# Crystals that contain calcium: band gaps

Calculations with SCAN+rVV10 in VASP provided the band gaps of the 8 crystals that contain calcium in the table. Prior to these calculations, the crystal structures were relaxed with r2SCAN. The mean atomic mass in the table is determined by the composition alone and is not an output of the calculations.

```
crystal,mean atomic mass (u),band gap (eV)
CaRu2O6 (P-31m),37.6,0.00
Ca2AgAu3Si2S8 (P2),68.2,1.23
CaAu2SiS4 (I222),73.8,1.39
Ca2Ag3AuSi2S8 (P2),57.1,1.47
CaAg2SiS4 (I222),51.5,0.82
CaNiGe (P4/nmm),57.1,0.00
CaAgAuSiS4 (C2),62.7,1.02
CaPdBN (P4/nmm),42.8,0.00
```

Crystals with a higher mean atomic mass tend to have a larger band gap, although not without exception. Although the mean atomic mass of Ca2AgAu3Si2S8 (68.2 u) is higher than that of Ca2Ag3AuSi2S8 (57.1 u), the band gap of Ca2AgAu3Si2S8 (1.23 eV) is smaller than that of Ca2Ag3AuSi2S8 (1.47 eV). Grouping the table by whether the crystals contain sulfur gives a mean band gap of 1.19 eV for those 5 crystals and 0.00 eV for the others.